Using UPET and PET-OMat-S, we determined the longitudinal speed of sound and maximum zone-centre phonon frequency without LO shift of 10 crystals that contain silicon. The table summarizes these results. The mean atomic mass in the table was obtained directly from the formula and not from the calculations.

```
crystal                longitudinal speed of sound (km/s)  mean atomic mass (u)  max. phonon at Γ, no LO shift (cm⁻¹)
La3InSi (Pm-3m)                                     3.610                111.93                                269.67
Hf3PtSi4 (Pm)                                       4.418                105.36                                387.69
SiGe2Pb (P-4m2)                                     3.740                 95.14                                330.64
PdIrSi2 (Pmc2_1)                                    5.332                 88.70                                411.21
NbPdSi2 (Pmma)                                      5.473                 63.87                                391.82
HfSiC2 (R3m)                                        5.681                 57.65                                762.56
TiNiRuSi2 (I-4m2)                                   6.403                 52.76                                529.81
CoNiSi (half-Heusler)                               5.452                 48.57                                324.28
ZrNiSi4 (R-3m)                                      6.703                 43.71                                395.75
HfSi2GeO8 (Pmmm)                                    7.960                 36.27                                916.45
```

The longitudinal speed of sound ranged from 3.610 km/s for La3InSi to 7.960 km/s for HfSi2GeO8. Crystals with a higher longitudinal speed of sound mostly showed a lower mean atomic mass. The comparison of HfSiC2 with CoNiSi ran counter to this: a longitudinal speed of sound of 5.681 km/s against 5.452 km/s came with a mean atomic mass of 57.65 u against 48.57 u, so the mean atomic mass of HfSiC2 was higher.